### Band gap, mean nearest-neighbour distance and formation energy of crystals of four elements

We calculate the band gap, mean nearest-neighbour distance and formation energy of 11 crystals of four elements with r2SCAN+D3(BJ) in VASP 6.6.1 and collect the values in the table below. We obtain the mean atomic mass from the formula, not from the calculations.

| crystal | structure | band gap (eV) | mean nearest-neighbour distance (Å) | mean atomic mass (u) | formation energy (eV/atom) |
|---|---|---|---|---|---|
| GaBiTeSe2 | R3m | 0.357 | 2.78 | 113 | −0.35 |
| K2SeBr3Cl3 | R-3m | 2.192 | 2.68 | 56 | −1.27 |
| Hf3TeSe3S2 | P3m1 | 0.000 | 2.63 | 107 | −1.56 |
| Hf2Sn2Se5S3 | Pm | 0.000 | 2.59 | 90 | −1.03 |
| W4TeSe4S3 | P3m1 | 0.600 | 2.50 | 106 | −0.65 |
| PtSnSe3S | Pm | 0.644 | 2.50 | 97 | −0.47 |
| TaMoSn2S8 | Pmm2 | 0.000 | 2.47 | 64 | −0.56 |
| TiTa2MoS8 | Pmm2 | 0.000 | 2.43 | 64 | −1.20 |
| Si2Sb2TeS5 | P1 | 1.088 | 2.28 | 59 | −0.43 |
| Zn3Cu2Cl2O4 | I4/mmm | 0.000 | 2.12 | 42 | −0.85 |
| ZnCu2SnO4 | P4mm | 0.000 | 1.98 | 47 | −0.92 |

The mean nearest-neighbour distance peaks at 2.78 Å for GaBiTeSe2 and bottoms out at 1.98 Å for ZnCu2SnO4. A larger mean nearest-neighbour distance tends to go with a higher mean atomic mass. Compare K2SeBr3Cl3 with W4TeSe4S3: K2SeBr3Cl3 has the larger mean nearest-neighbour distance (2.68 Å versus 2.50 Å) but the lower mean atomic mass (56 u versus 106 u). The mean nearest-neighbour distance barely separates W4TeSe4S3 (2.50 Å) from TaMoSn2S8 (2.47 Å), while the mean atomic mass does: 106 u against 64 u.